Here are minimum optical phonon frequency, mean nearest-neighbour distance, effective electron mass and effective hole mass for 7 crystals that contain magnesium. All values come from LDA calculations run in SIESTA.

| crystal | structure | min. optical phonon at Γ (cm⁻¹) | mean nearest-neighbour distance (Å) | electron mass (mₑ) | hole mass (mₑ) |
|---|---|---|---|---|---|
| Mg2BrCl3 | P3m1 | 31.0 | 2.5189 | 0.3 | 0.814 |
| MgMnTeSe | Pmm2 | 52.1 | 2.5708 | 1.4 | 0.364 |
| Ca2MgSe3 | P-3m1 | 96.5 | 2.8165 | 0.4 | 0.375 |
| MgAgHBr2 | Pmmm | 31.4 | 2.4085 | 0.3 | 0.850 |
| Mg5TeSe4 | I-4m2 | 42.3 | 2.5847 | 0.2 | 0.694 |
| MgCdSe2 | P3m1 | 37.2 | 2.5833 | 0.1 | 0.413 |
| Ca2MgS3 | P-3m1 | 137.4 | 2.6966 | 0.4 | 0.475 |

Ca2MgS3 comes out with the highest minimum optical phonon frequency, 137.4 cm⁻¹. The lowest minimum optical phonon frequency belongs to Mg2BrCl3, at 31.0 cm⁻¹. Roughly speaking, minimum optical phonon frequency follows mean nearest-neighbour distance: a larger mean nearest-neighbour distance mostly goes with a higher minimum optical phonon frequency. Mg2BrCl3 and MgAgHBr2 don't fit this. The mean nearest-neighbour distance of Mg2BrCl3 is larger (2.5189 Å vs. 2.4085 Å), but its minimum optical phonon frequency of 31.0 cm⁻¹ is lower than the 31.4 cm⁻¹ of MgAgHBr2.